**Table of formation energy and band gap for crystals of space group P2/c**

For this part of the report, 14 crystals of space group P2/c were calculated with PBEsol in Quantum ESPRESSO, and their formation energy and band gap are given in the table. Unlike the other columns, the mean atomic mass did not come from the calculations, since it follows from the formula alone.

```
crystal,formation energy (eV/atom),band gap (eV),mean atomic mass (u)
Ag2Au2Pt,-0.03,0.00,160.95
In2AuSb2,-0.05,0.00,134.03
Ta3NbC4,-0.69,0.00,85.47
TaInO4,-2.44,3.63,59.96
TiTaSi4,-0.62,0.00,56.86
NbSnO4,-2.17,0.00,45.94
VInO4,-2.06,1.69,38.29
ZrGeO4,-2.52,3.40,37.98
NbGaO4,-2.41,3.10,37.77
TiNiSi4,-0.38,0.00,36.48
MgNb2O6,-2.73,0.63,34.01
YScAlN3,-1.60,0.31,33.81
VGaO4,-2.16,1.55,30.78
Sc3AlN4,-1.84,0.26,27.23
```

When the crystals were compared, those with a larger band gap mostly had a lower formation energy. An exception to this was YScAlN3: its band gap (0.31 eV) was larger than that of NbSnO4 (0.00 eV), but its formation energy (-1.60 eV/atom) was higher than that of NbSnO4 (-2.17 eV/atom). Another exception was NbGaO4 compared with MgNb2O6. With 3.10 eV, NbGaO4 had the larger band gap (against 0.63 eV for MgNb2O6), yet we obtained a higher formation energy for NbGaO4, -2.41 eV/atom against -2.73 eV/atom. Splitting the table into the 7 crystals that contain oxygen and the rest gave a mean band gap of 2.00 eV for the first group and 0.08 eV for the second.